The following table gives the net spin moment per atom, density of states near the Fermi level and degree of spin polarisation near the Fermi level of 16 crystals that contain manganese, as calculated in SIESTA 5.4.2 with PBEsol. All calculations used structures that had been relaxed beforehand with PBE.

| crystal | net moment per atom (μB) | DOS within 0.2 eV of the Fermi level (states/eV per atom) | degree of spin polarisation (%) |
|---|---|---|---|
| MnFe3Co2 (P4/mmm) | 2.054 | 0.831 | 22.4 |
| MnFeNi2 (I-4m2) | 1.856 | 0.722 | 29.0 |
| MnFe2Co2 (Fmmm) | 1.812 | 1.377 | 18.5 |
| MnGa (P4/mmm) | 1.262 | 0.482 | 30.0 |
| MnGaFePt (F-43m) | 1.252 | 1.052 | 28.9 |
| MnCo2Ge (Heusler) | 1.251 | 0.335 | 93.7 |
| MnFePd5Pt (Pmmm) | 1.093 | 0.762 | 12.1 |
| MnCoNi6 (C2/m) | 1.081 | 1.327 | 63.1 |
| Mn3FeGe4 (R3) | 0.912 | 0.541 | 48.8 |
| Mn3Ga (P6_3/mmc) | 0.903 | 1.629 | 56.5 |
| TiMnSbAs (P3m1) | 0.853 | 0.686 | 9.9 |
| La2MnFeO6 (P4/mmm) | 0.670 | 0.311 | 40.9 |
| MnCoB2 (Pmn2_1) | 0.481 | 0.511 | 45.4 |
| MnMoB2 (I4_1md) | 0.464 | 0.479 | 2.7 |
| Mn3CoB2 (Fmm2) | 0.461 | 1.123 | 51.3 |
| Mn5Pt2Re (P4/mmm) | 0.418 | 0.813 | 5.6 |

Of the crystals in the table, MnFe3Co2 has the largest net spin moment per atom, at 2.054 μB, and Mn5Pt2Re has the smallest, at 0.418 μB. No consistent pattern links the density of states near the Fermi level to the net spin moment per atom here.